We calculate the volume per atom and Young's modulus of 9 crystals that contain platinum. We use EAM and run the calculations in LAMMPS 22 Jul 2025. The table below shows the results. No calculation gives the mean atomic mass. We take it from the formula.

| crystal | mean atomic mass (u) | volume per atom (Å³) | Young's modulus (GPa) |
|---|---|---|---|
| Al5CoPt (Cm) | 55.56 | 15.112 | 116 |
| CoNi2Pt3 (P4/mmm) | 126.93 | 12.700 | 164 |
| Cu3Ag2Pt (Cm) | 100.24 | 14.196 | 106 |
| AgAu5Pt6 (I4mm) | 188.60 | 16.014 | 110 |
| Fe7CoNi5Pt (P4mm) | 67.03 | 11.544 | 126 |
| Co2Ni5Pt (P4/mmm) | 75.80 | 11.235 | 190 |
| Fe5Co4Ni3Pt2 (P4mm) | 77.23 | 11.489 | 173 |
| Fe3CoPt3 (Cm) | 115.96 | 12.434 | 98 |
| FeCo4Pt3 (I4/mmm) | 109.60 | 12.287 | 148 |

At the top of the Young's modulus scale stands Co2Ni5Pt, with 190 GPa. At the bottom stands Fe3CoPt3, with 98 GPa. The volume per atom and the Young's modulus tend to move in opposite directions. A larger volume per atom usually goes with a lower Young's modulus.

Fe3CoPt3 has a volume per atom of 12.434 Å³ and a Young's modulus of 98 GPa. Al5CoPt has a larger volume per atom, 15.112 Å³. Its Young's modulus, 116 GPa, is nonetheless higher. This pair goes against the trend. CoNi2Pt3 and Fe7CoNi5Pt also break the trend. CoNi2Pt3 has the larger volume per atom, 12.700 Å³ against 11.544 Å³. Yet its Young's modulus is higher than that of Fe7CoNi5Pt, 164 GPa against 126 GPa. Fe7CoNi5Pt and Fe5Co4Ni3Pt2 match closely in volume per atom, at 11.544 Å³ and 11.489 Å³. In Young's modulus they differ clearly, with 126 GPa and 173 GPa.